We calculated the distance to the site's neighbours and substitution energy of 11 point defects in crystals that contain selenium. The method was PBE, and the runs were done in VASP.

```json
[
  {"crystal": "Mg3SeO2", "crystal structure": "P-3m1", "defect": "N-doped, cell of 24 atoms", "mean distance to neighbours (Å)": 2.160, "substitution energy (eV)": 2.5},
  {"crystal": "CdSe", "crystal structure": "zinc blende", "defect": "Al-doped, cell of 32 atoms", "mean distance to neighbours (Å)": 2.462, "substitution energy (eV)": 0.2},
  {"crystal": "Sc2MnSe4", "crystal structure": "I4_1/amd", "defect": "Zn-doped, cell of 28 atoms", "mean distance to neighbours (Å)": 2.501, "substitution energy (eV)": -0.4},
  {"crystal": "Zn5SeS4", "crystal structure": "I-4", "defect": "Ga-doped, cell of 30 atoms", "mean distance to neighbours (Å)": 2.502, "substitution energy (eV)": 1.5},
  {"crystal": "Zn2SeS", "crystal structure": "P-4m2", "defect": "Cd-doped, cell of 32 atoms", "mean distance to neighbours (Å)": 2.540, "substitution energy (eV)": 0.4},
  {"crystal": "Cd2SeS", "crystal structure": "P3m1", "defect": "Au-doped, cell of 36 atoms", "mean distance to neighbours (Å)": 2.556, "substitution energy (eV)": 2.3},
  {"crystal": "ZnHgSe2", "crystal structure": "P3m1", "defect": "Ga-doped, cell of 32 atoms", "mean distance to neighbours (Å)": 2.556, "substitution energy (eV)": 0.7},
  {"crystal": "NaCrSe2", "crystal structure": "R-3m", "defect": "Ti-doped, cell of 28 atoms", "mean distance to neighbours (Å)": 2.629, "substitution energy (eV)": -1.2},
  {"crystal": "SnPb5Se6", "crystal structure": "P2/m", "defect": "Al-doped, cell of 24 atoms", "mean distance to neighbours (Å)": 2.688, "substitution energy (eV)": 0.5},
  {"crystal": "MgHgSe2", "crystal structure": "P-4m2", "defect": "Sb-doped, cell of 32 atoms", "mean distance to neighbours (Å)": 2.770, "substitution energy (eV)": 2.2},
  {"crystal": "InAuTeSe", "crystal structure": "R3m", "defect": "Cd-doped, cell of 28 atoms", "mean distance to neighbours (Å)": 2.831, "substitution energy (eV)": -0.3}
]
```

Now compare the substitution energy with the distance to the site's neighbours. In this table there is no clear relation between them. N-doped Mg3SeO2 has the highest substitution energy here, 2.5 eV. Ti-doped NaCrSe2 has the lowest, -1.2 eV.